# Results for hydrogen interstitials: maximum shift of a host atom and defect formation energy

Each of the 18 hydrogen interstitials in the table was calculated with MACE-MPA-0 in MACE 0.3.16, and the table gives the resulting maximum shift of a host atom and defect formation energy.

```
crystal    crystal structure                                                                     defect  max. shift of a host atom (Å)  defect formation energy (eV)
Zn3Hg2S5                 R3m                                           H interstitial, cell of 31 atoms                           0.85                         0.757
AlP                    I-4m2    H interstitial, −2% biaxial strain in the (001) plane, cell of 33 atoms                           0.80                         1.593
SiGe7                  P-43m                                           H interstitial, cell of 65 atoms                           0.54                         1.042
Si7Ge3                    Cm                                           H interstitial, cell of 31 atoms                           0.54                         1.022
ScAsO4              I4_1/amd                                           H interstitial, cell of 37 atoms                           0.46                        −0.231
BaPdF4                I4/mcm                                           H interstitial, cell of 25 atoms                           0.43                         0.005
Cu3AgO2                 R-3m                                           H interstitial, cell of 25 atoms                           0.42                         0.400
LiInTe2                I-42d                                           H interstitial, cell of 33 atoms                           0.38                         0.825
ScAl2N3                 Immm                                           H interstitial, cell of 31 atoms                           0.29                         1.214
AlInCu2O4               C2/m  H interstitial, −0.5% biaxial strain in the (001) plane, cell of 33 atoms                           0.22                         0.404
Al3In                   R-3m  H interstitial, −1.5% biaxial strain in the (111) plane, cell of 37 atoms                           0.22                         0.389
InAlN2                    Cm  H interstitial, +1% biaxial strain in the (10-10) plane, cell of 33 atoms                           0.19                         0.678
LaSb               rock salt                                           H interstitial, cell of 33 atoms                           0.18                         0.469
TiMn2B6                 R-3m                                           H interstitial, cell of 37 atoms                           0.18                         1.236
TaNbC2                  R-3m                                           H interstitial, cell of 29 atoms                           0.12                         1.165
Nb3Pb                  Pm-3n                                           H interstitial, cell of 33 atoms                           0.09                        −0.134
Fe                       bcc                                           H interstitial, cell of 33 atoms                           0.06                         0.402
NbN                   I4_1md                                           H interstitial, cell of 37 atoms                           0.06                         0.465
```

Of all the entries, the H interstitial in AlP reaches the highest defect formation energy and the H interstitial in ScAsO4 the lowest, with 1.593 eV and −0.231 eV respectively. Knowing the defect formation energy of a crystal in this set says little about its maximum shift of a host atom. Of the crystals in the table, 3 contain oxygen. Their mean defect formation energy is 0.191 eV, against 0.742 eV for the others. Each defect is treated as neutral, and its energy is taken for atoms exchanged with the pure elements.